**The band gap and lattice parameter c of crystals of space group P31m**

In the following table I have gathered the band gap and lattice parameter c of 8 crystals of space group P31m, which were obtained from LDA calculations carried out in the unnamed code.

| crystal | band gap (eV) | c (Å) |
|---|---|---|
| MgZn3Sn2Se6 | 0.17 | 7.564 |
| MgZn3Pb2Se6 | 0.48 | 7.453 |
| MgZn3Hg2Se6 | 0.48 | 6.767 |
| MgZn3Cd2Se6 | 0.99 | 6.728 |
| Mg2Zn3CdSe6 | 1.33 | 6.691 |
| MgZn3Be2Se6 | 2.06 | 6.291 |
| HfWCN | 0.00 | 5.725 |
| Hf3W3C5N | 0.00 | 5.703 |

Comparing the lattice parameter c with the band gap, no clear relation between the two can be seen for these crystals.